**Band gap, effective electron mass and effective hole mass of crystals of space group P3m1**

For 6 crystals of space group P3m1, the table gives the band gap, effective electron mass and effective hole mass as r2SCAN calculations in GPAW 26.7.0 yield them. The formula alone determines the mean atomic mass, so this column is not a calculated result.

\begin{tabular}{lrrrr}
\hline
crystal & mean atomic mass (u) & band gap (eV) & electron mass (mₑ) & hole mass (mₑ) \\
\hline
AlBP2 & 25 & 0.793 & 0.4 & 0.43 \\
MgZrN2 & 36 & 2.639 & 0.8 & 0.58 \\
Zn3BeS4 & 42 & 3.213 & 0.2 & 0.53 \\
Mg3CdTeS3 & 51 & 1.481 & 0.2 & 0.50 \\
Zn5CdS6 & 53 & 2.140 & 0.2 & 0.62 \\
Al4SbAs3 & 57 & 1.087 & 0.2 & 0.29 \\
\hline
\end{tabular}

A larger effective hole mass usually goes with a larger band gap, although the trend is not strict. Zn5CdS6 and Zn3BeS4 run against this trend: Zn5CdS6 has the larger effective hole mass (0.62 mₑ against 0.53 mₑ), yet its band gap is smaller, 2.140 eV against 3.213 eV. A mean band gap of 2.278 eV characterizes the 3 crystals that contain sulfur, while the remaining crystals average 1.506 eV.